Using PET-OMat-S as implemented in UPET, we computed the substitution energy, distance to the site's neighbours and change in volume per atom of 11 zinc-doped crystals. The table below summarizes these values.

```
crystal        crystal structure                                                               defect  substitution energy (eV)  mean distance to neighbours (Å)  change in volume (%)
Ag3Sn                       Pmmn                                           Zn-doped, cell of 32 atoms                     0.131                           2.9949                  -0.1
InAg3                       Cmmm  Zn-doped, +0.5% biaxial strain in the (110) plane, cell of 32 atoms                     0.148                           2.9582                  -0.2
Li5Al4                     P-3m1                                           Zn-doped, cell of 36 atoms                    -0.182                           2.8884                  -0.7
AuPt                      P4/mmm                                           Zn-doped, cell of 24 atoms                    -0.921                           2.8721                  -0.7
TaAlRu2                   P4/mmm                                           Zn-doped, cell of 32 atoms                     1.035                           2.6909                   0.0
TaAl5Rh4                  P4/mmm                                           Zn-doped, cell of 40 atoms                     0.964                           2.6114                   0.0
Al3In3SbAs3P2               P31m                                           Zn-doped, cell of 36 atoms                     0.573                           2.5258                  -0.1
Ga2InAs3                  Cmc2_1                                           Zn-doped, cell of 24 atoms                     0.407                           2.4819                  -0.5
Al2GaInO6                     Cm                                           Zn-doped, cell of 30 atoms                     5.247                           2.1924                   2.9
SiB3                        Imma                                           Zn-doped, cell of 64 atoms                     3.394                           2.1019                   1.7
TiO2                    I4_1/amd                                           Zn-doped, cell of 30 atoms                     8.582                           2.0847                   1.4
```

The substitution energy and the change in volume per atom largely move together, so a higher substitution energy mostly comes with a larger change in volume per atom. An exception is Zn-doped Ga2InAs3: its substitution energy is higher than that of Zn-doped Ag3Sn (0.407 eV against 0.131 eV), yet its change in volume per atom is smaller (-0.5 % against -0.1 %).

The defects are neutral, and their energies refer to atoms exchanged with the pure elements.